Calculated mean nearest-neighbour distance and electron affinity for 10 films with (110) faces that contain arsenic are tabulated here. Method: PBE, program: Quantum ESPRESSO.

```json
[
  {"crystal": "In2BiAs(110)", "crystal structure": "–", "film": "10 Å, As at the surface", "mean nearest-neighbour distance (Å)": 2.7771, "electron affinity (eV)": 4.412},
  {"crystal": "In2SbAs(110)", "crystal structure": "–", "film": "9 Å, As at the surface", "mean nearest-neighbour distance (Å)": 2.7439, "electron affinity (eV)": 4.165},
  {"crystal": "InAs(110)", "crystal structure": "zinc blende", "film": "8.7 Å", "mean nearest-neighbour distance (Å)": 2.6585, "electron affinity (eV)": 4.124},
  {"crystal": "In2AsP(110)", "crystal structure": "–", "film": "8 Å, As at the surface", "mean nearest-neighbour distance (Å)": 2.5751, "electron affinity (eV)": 3.889},
  {"crystal": "Ga2SbAs(110)", "crystal structure": "–", "film": "9 Å, As at the surface", "mean nearest-neighbour distance (Å)": 2.5627, "electron affinity (eV)": 4.166},
  {"crystal": "Al3SbAs2(110)", "crystal structure": "–", "film": "12 Å, Sb at the surface", "mean nearest-neighbour distance (Å)": 2.4887, "electron affinity (eV)": 4.221},
  {"crystal": "AlAs(110)", "crystal structure": "zinc blende", "film": "10.1 Å", "mean nearest-neighbour distance (Å)": 2.4636, "electron affinity (eV)": 4.498},
  {"crystal": "Al3As2P(110)", "crystal structure": "–", "film": "12 Å, P at the surface", "mean nearest-neighbour distance (Å)": 2.4187, "electron affinity (eV)": 4.348},
  {"crystal": "Ga2AsP(110)", "crystal structure": "Pmc2_1", "film": "6.9 Å", "mean nearest-neighbour distance (Å)": 2.3624, "electron affinity (eV)": 3.799},
  {"crystal": "Cd2As2O7(110)", "crystal structure": "C2/m", "film": "11.1 Å", "mean nearest-neighbour distance (Å)": 1.8249, "electron affinity (eV)": 5.441}
]
```

The electron affinity and the mean nearest-neighbour distance show no clear relation in this table. Mean electron affinity: 4.012 eV for the 3 crystals that contain phosphorus, 4.432 eV for the rest. The electron affinity is largest for Cd2As2O7(110) and smallest for Ga2AsP(110), at 5.441 eV and 3.799 eV.